Mercury-doped crystals that contain phosphorus: change in volume per atom and distance to the site's neighbours

For 18 mercury-doped crystals that contain phosphorus, the change in volume per atom and distance to the site's neighbours were calculated with GFN1-xTB, using tblite, and are listed in the table.

| crystal | crystal structure | defect | change in volume (%) | mean distance to neighbours (Å) |
|---|---|---|---|---|
| Ga5SbAs2P2 | R3m | Hg-doped, cell of 30 atoms | 1.16 | 2.7019 |
| Ga5As4P | R3m | Hg-doped, cell of 30 atoms | 1.38 | 2.6843 |
| Al2In5P7 | R3m | Hg-doped, cell of 42 atoms | 0.80 | 2.6678 |
| AlGaAsP | Pmm2 | Hg-doped, cell of 32 atoms | 1.64 | 2.6632 |
| Al4As3P | Amm2 | Hg-doped, cell of 64 atoms | 0.79 | 2.6541 |
| Al6GaP7 | Cm | Hg-doped, cell of 42 atoms | 0.87 | 2.6454 |
| Al3GaP4 | P-43m | Hg-doped, cell of 32 atoms | 0.94 | 2.6387 |
| AlInP2 | P3m1 | Hg-doped, cell of 36 atoms | 0.71 | 2.6282 |
| AlGaIn3P5 | R3m | Hg-doped, cell of 40 atoms | 0.58 | 2.6228 |
| Al4AsP3 | Amm2 | Hg-doped, −1.2% biaxial strain in the (001) plane, cell of 32 atoms | 1.13 | 2.6168 |
| AlGaInP3 | P3m1 | Hg-doped, cell of 36 atoms | 1.06 | 2.6149 |
| Al2In3AsP4 | Cm | Hg-doped, cell of 30 atoms | -0.25 | 2.6139 |
| InP | wurtzite | Hg-doped, cell of 48 atoms | -0.19 | 2.6036 |
| Al2GaInP4 | Pm | Hg-doped, cell of 32 atoms | -0.04 | 2.5962 |
| In6SbP5 | Pm | Hg-doped, cell of 24 atoms | -0.65 | 2.5911 |
| GaInAsP | P3m1 | Hg-doped, cell of 32 atoms | -0.21 | 2.5841 |
| AlGa2In3P6 | P31m | Hg-doped, cell of 36 atoms | -0.18 | 2.5839 |
| Ga3InP4 | R3m | Hg-doped, +3% biaxial strain in the (0001) plane, cell of 32 atoms | 0.63 | 2.5790 |

The distance to the site's neighbours is largest for Hg-doped Ga5SbAs2P2 and smallest for Hg-doped Ga3InP4, with values of 2.7019 Å and 2.5790 Å. In most cases, a crystal whose change in volume per atom is larger also has a larger distance to the site's neighbours. Compare Hg-doped Ga3InP4 with Hg-doped Al2In3AsP4: the change in volume per atom is 0.63 % for Hg-doped Ga3InP4 and -0.25 % for Hg-doped Al2In3AsP4, so Hg-doped Ga3InP4 has the larger change in volume per atom. Its distance to the site's neighbours, however, is smaller, 2.5790 Å against 2.6139 Å. The 11 crystals that contain indium have a mean distance to the site's neighbours of 2.6078 Å, while the others have a mean of 2.6578 Å.